Crystals that contain bromine: maximum atomic spin moments

For 6 crystals that contain bromine, GPAW calculations at the LDA level give the maximum atomic spin moments shown below. Before these calculations, each structure was relaxed with PBE+D3(BJ). Unlike the other columns, mean atomic mass is taken from the formula rather than calculated.

```
crystal,mean atomic mass (u),max. spin moment of an atom (μB)
NiBr2 (R-3m),73,1.3
TiIrBr6 (C2),90,0.7
OsI2Br2 (Cmmm),121,0.0
MoBr3 (P6_3/mcm),84,1.6
TiBr3 (R-3),72,0.8
VBrCl (Cm),55,2.3
```

By and large, the crystals with the higher mean atomic mass are those with the smaller maximum atomic spin moment. Compare MoBr3 with TiBr3. With 84 u, MoBr3 has the higher mean atomic mass (against 72 u), yet its maximum atomic spin moment of 1.6 μB is larger than the 0.8 μB of TiBr3.